For 11 crystals of space group C2/c, the density, mean nearest-neighbour distance and band gap were obtained from r2SCAN+rVV10 calculations carried out with the unnamed code, and the results are collected in the following table. Unlike the other columns, the mean atomic mass is determined by the formula alone and was not calculated.

\begin{tabular}{lrrrr}
\hline
crystal & density (g/cm³) & mean atomic mass (u) & mean nearest-neighbour distance (Å) & band gap (eV) \\
\hline
CaMgSi2O6 & 3.309 & 21.65 & 1.7272 & 5.96 \\
ZnWO4 & 7.362 & 52.20 & 1.8409 & 3.53 \\
Sr2InPd2 & 6.620 & 100.58 & 2.9231 & 0.00 \\
LiMn2O3 & 4.761 & 27.47 & 2.0410 & 0.00 \\
FeC5O5 & 2.009 & 17.81 & 1.2013 & 3.83 \\
SbO2 & 6.722 & 51.25 & 1.9931 & 2.88 \\
Li2TaNbO6 & 5.431 & 38.37 & 1.9795 & 4.15 \\
CaCdSi2O6 & 4.204 & 30.47 & 1.7407 & 4.27 \\
ZnMoO4 & 5.339 & 37.55 & 1.8302 & 2.96 \\
CaZnSi2O6 & 3.901 & 25.76 & 1.7284 & 4.95 \\
YTaO4 & 7.611 & 55.64 & 1.9587 & 4.64 \\
\hline
\end{tabular}

As a rule, those crystals whose band gap is larger have a mean nearest-neighbour distance that is smaller. Not every crystal fits. Li2TaNbO6 has a larger band gap than ZnMoO4 (4.15 eV against 2.96 eV), but a larger mean nearest-neighbour distance (1.9795 Å against 1.8302 Å). Splitting the table into the 3 crystals that contain calcium and the remainder gives mean band gaps of 5.06 eV and 2.75 eV, respectively.